### Computed transverse speed of sound, Poisson's ratio and longitudinal speed of sound in a set of crystals of space group C2 that contain nitrogen

Listed here are 10 crystals of space group C2 that contain nitrogen together with their transverse speed of sound, Poisson's ratio and longitudinal speed of sound. The values were computed with PET-MAD-S 1.6 in UPET.

| crystal | transverse speed of sound (km/s) | Poisson's ratio | longitudinal speed of sound (km/s) |
|---|---|---|---|
| Ti2VCN2 | 5.34 | 0.2521 | 9.28 |
| TaNbN2 | 3.97 | 0.2375 | 6.76 |
| HfTiN2 | 3.73 | 0.2533 | 6.49 |
| Ta2Nb2P3N | 3.73 | 0.2385 | 6.36 |
| ScAlGa2In4N8 | 3.43 | 0.3021 | 6.44 |
| Ga3In2N5 | 3.56 | 0.2864 | 6.50 |
| HfSi3Pb2N8 | 3.12 | 0.2918 | 5.76 |
| In2B3N5 | 4.17 | 0.2855 | 7.60 |
| Ge3Sn3N8 | 3.34 | 0.2891 | 6.12 |
| Mg3ZnSi2Sn2N8 | 4.32 | 0.2636 | 7.62 |

The highest Poisson's ratio in the table is that of ScAlGa2In4N8, at 0.3021, and the lowest is that of TaNbN2, at 0.2375. In general, the transverse speed of sound is lower where the Poisson's ratio is higher.

An exception is found in Mg3ZnSi2Sn2N8 and Ta2Nb2P3N: the Poisson's ratio of Mg3ZnSi2Sn2N8 is higher (0.2636 against 0.2385), but its transverse speed of sound of 4.32 km/s is higher than the 3.73 km/s of Ta2Nb2P3N. Likewise, Ti2VCN2 has the higher Poisson's ratio when compared with TaNbN2, with 0.2521 against 0.2375. Its transverse speed of sound is nevertheless higher: 5.34 km/s for Ti2VCN2 and 3.97 km/s for TaNbN2. With a Poisson's ratio of 0.2521, Ti2VCN2 is close to HfTiN2 (0.2533). The transverse speed of sound of the two is nonetheless quite different, 5.34 km/s for Ti2VCN2 and 3.73 km/s for HfTiN2.